This entry collects 11 sheets that contain selenium. For each one I list the electron affinity, ionisation energy and band gap, calculated in GPAW 26.7.0 at the PBE0@PBE level. All geometries come from an earlier relaxation with r2SCAN+D3(BJ).

```
crystal                       form  electron affinity (eV)  ionisation energy (eV)  band gap (eV)
Bi2Se3                single layer                     4.6                    6.63           2.03
HfSeS      turned 180°, Se over Hf                     4.3                    6.62           2.29
ZrHf3Se8              single layer                     4.3                    6.37           2.04
ZrHf4Se10             single layer                     4.3                    6.37           2.07
HfSe2                     4 layers                     4.4                    6.35           1.97
GaSe                      2 layers                     3.2                    6.24           3.02
As2Se3                    2 layers                     3.2                    6.24           3.02
InSe                      2 layers                     3.3                    6.11           2.77
Ga4TeSe3                  2 layers                     3.2                    5.91           2.66
AlSe                      2 layers                     2.9                    5.75           2.85
WSe2                      2 layers                     3.0                    5.57           2.53
```

As a rough rule, a larger band gap comes with a smaller electron affinity in these crystals. GaSe and WSe2 do not fit the trend: band gap 3.02 eV against 2.53 eV, yet electron affinity 3.2 eV against 3.0 eV, so the electron affinity of GaSe is larger.